### Computed density, maximum zone-centre phonon frequency without LO shift and minimum optical phonon frequency across crystals of space group R32

The table lists density, maximum zone-centre phonon frequency without LO shift and minimum optical phonon frequency for 13 crystals of space group R32, calculated with SevenNet-0 in SevenNet.

| crystal | density (g/cm³) | max. phonon at Γ, no LO shift (cm⁻¹) | min. optical phonon at Γ (cm⁻¹) |
|---|---|---|---|
| CsLiNb2O6 | 5.16 | 813 | -264 |
| GaAg3O3 | 6.84 | 640 | -112 |
| CeGa2PbO6 | 7.99 | 644 | -106 |
| KLiNb2O6 | 4.33 | 861 | -216 |
| NaLiNb2S6 | 3.22 | 390 | -162 |
| NaLiNb2O6 | 4.37 | 861 | -200 |
| NaLiNb2Se6 | 4.63 | 252 | -130 |
| BaAl2SnO6 | 5.87 | 723 | -213 |
| Ba3Cu3SiGe2 | 5.38 | 219 | 61 |
| Ti3Nb3Bi2 | 9.12 | 186 | 66 |
| BaZrAl2O6 | 5.64 | 755 | -228 |
| ZrAl2PbO6 | 6.95 | 770 | -219 |
| LuAl2FeO6 | 6.49 | 736 | -239 |

Across the table, minimum optical phonon frequencies and maximum zone-centre phonon frequencies without LO shift mostly move in opposite directions. Not every pair follows the rule. The minimum optical phonon frequency of NaLiNb2O6 is higher than that of LuAl2FeO6, -200 cm⁻¹ against -239 cm⁻¹, yet its maximum zone-centre phonon frequency without LO shift, 861 cm⁻¹, is higher than that of LuAl2FeO6, 736 cm⁻¹. Down one group, the minimum optical phonon frequency rises at each step: NaLiNb2O6 -200 cm⁻¹, NaLiNb2S6 -162 cm⁻¹, NaLiNb2Se6 -130 cm⁻¹.

Negative entries in the table mark imaginary frequencies. They show that this form of the structure is not stable. Calculations like these leave open whether each crystal can actually be made. Some are purely hypothetical.